**Calculated values for crystals of space group P-3m1, density of states near the Fermi level and Fermi velocity**

The following table gives calculated density of states near the Fermi level and Fermi velocity for 13 crystals of space group P-3m1. The calculations used LDA and were carried out in SIESTA 5.4.2. Before these calculations, all structures had been relaxed with PBEsol. Note for newcomers: the mean atomic mass column comes from the chemical formula, not from the calculations.

| crystal | DOS within 0.2 eV of the Fermi level (states/eV per atom) | mean Fermi velocity (×10⁵ m/s) | mean atomic mass (u) |
|---|---|---|---|
| NiPd | 2.0 | 2.02 | 83 |
| SrTiI2 | 0.9 | 2.23 | 97 |
| NiAg | 1.2 | 2.47 | 83 |
| NiIr | 1.6 | 2.74 | 125 |
| SrSnI2 | 0.7 | 3.64 | 115 |
| TiMoN2 | 0.3 | 3.70 | 43 |
| AlNi | 0.7 | 3.89 | 43 |
| MnPdTe2 | 0.5 | 5.05 | 104 |
| WMoN2 | 0.4 | 7.46 | 77 |
| NbMo2 | 0.5 | 7.64 | 95 |
| WMo2 | 0.6 | 7.68 | 125 |
| PdPtSn2 | 0.4 | 8.79 | 135 |
| AgPdSn2 | 0.4 | 9.91 | 113 |

- The highest Fermi velocity in the table belongs to AgPdSn2, and the lowest Fermi velocity belongs to NiPd.
- Sorting by Fermi velocity and by density of states near the Fermi level gives broadly opposite orders, since crystals with a higher Fermi velocity tend to have a lower density of states near the Fermi level.
- WMo2 and TiMoN2 go against this tendency. The Fermi velocity of WMo2 (7.68 ×10⁵ m/s) is higher than that of TiMoN2 (3.70 ×10⁵ m/s), yet its density of states near the Fermi level (0.6 states/eV per atom) is higher than the density of states near the Fermi level of TiMoN2 (0.3 states/eV per atom).
- Group the rows into the 4 crystals that contain nickel and the rest. The first group has a mean Fermi velocity of 2.78 ×10⁵ m/s, the second a mean of 6.23 ×10⁵ m/s.